### Crystals of space group C2/m compared by effective electron mass, volume per atom and density

For this exercise we calculated the effective electron mass, volume per atom and density of 6 crystals of space group C2/m with LDA, using SIESTA 5.4.2, and collected the results in the table.

| crystal | electron mass (mₑ) | volume per atom (Å³) | density (g/cm³) |
|---|---|---|---|
| MgZn2CdSn2O8 | 0.2 | 11.820 | 6.351 |
| CaMgSe2 | 0.2 | 26.868 | 3.435 |
| ScAlN2 | 0.3 | 9.624 | 4.312 |
| CsK2Cl3 | 0.4 | 27.191 | 3.231 |
| Li5SbO5 | 0.6 | 9.643 | 3.702 |
| LiScZr2O6 | 2.3 | 13.696 | 4.005 |

Of the crystals in the table, CsK2Cl3 has the largest volume per atom, 27.191 Å³, and ScAlN2 has the smallest, 9.624 Å³. Crystals with a larger volume per atom mostly have a lower density, although this is a tendency rather than a strict rule.

A counterexample is found in MgZn2CdSn2O8 and ScAlN2: 11.820 Å³ against 9.624 Å³ in volume per atom, so MgZn2CdSn2O8 has the larger volume per atom, but 6.351 g/cm³ against 4.312 g/cm³ in density, so its density is higher. Although the atoms of MgZn2CdSn2O8 take up more room than those of ScAlN2, MgZn2CdSn2O8 is denser. This is entirely due to the mean atomic mass, which is 45.2 u for MgZn2CdSn2O8 and 25.0 u for ScAlN2. Density is mean atomic mass over volume per atom, so the heavier atoms more than make up for the extra volume. Among the crystals that contain oxygen, 3 in number, the volume per atom averages 11.720 Å³. The other crystals average 21.228 Å³.